Debye temperature and elastic constant C12 in a set of crystals that contain titanium

Listed below are 16 crystals that contain titanium together with their Debye temperature and elastic constant C12, as obtained from calculations with PET-OMAD-S in UPET. The mean atomic mass in the table is not a calculated result but follows directly from the chemical formula.

| crystal | structure | mean atomic mass (u) | elastic Debye temperature (K) | C12 (GPa) |
|---|---|---|---|---|
| Ti2VC2N | P-3m1 | 30.78 | 900.78 | 151.51 |
| ZrTi6N7 | R-3m | 34.03 | 807.49 | 151.65 |
| Zr2Ti2CN3 | R3m | 41.53 | 720.19 | 130.50 |
| TiTaSi2C4 | P3m1 | 41.63 | 543.85 | 111.90 |
| TiMoN2 | P4/mmm | 42.96 | 620.42 | 309.61 |
| TiNb2N3 | P-3m1 | 45.95 | 651.62 | 157.25 |
| TiMoN | I-4m2 | 52.61 | 547.00 | 128.98 |
| Zr3Hf2TiN6 | P3m1 | 63.55 | 573.22 | 136.89 |
| HfTi2TaN4 | P3m1 | 63.90 | 570.51 | 163.19 |
| TiWSi2 | P-6m2 | 71.97 | 406.14 | 136.43 |
| Ti2AlW | P4_2/mmc | 76.64 | 369.92 | 99.65 |
| Ti5Ru4W | P4/mmm | 82.75 | 413.59 | 128.86 |
| Ti2Pt2SiGe | P-4m2 | 97.77 | 335.88 | 94.80 |
| TiTaRu2 | Heusler | 107.74 | 343.54 | 188.90 |
| TiRe | CsCl type | 117.04 | 319.49 | 168.31 |
| Ti2PtW | P4/mmm | 118.66 | 314.84 | 136.02 |

Crystals with a higher Debye temperature tend to have a lower mean atomic mass, although the relation is not strict. A counterexample is provided by Zr3Hf2TiN6 and TiTaSi2C4. The former has the higher Debye temperature, 573.22 K as opposed to 543.85 K, but the higher mean atomic mass, 63.55 u as opposed to 41.63 u. Of all crystals listed, Ti2VC2N shows the highest Debye temperature (900.78 K). At the other end of the range stands Ti2PtW, with 314.84 K.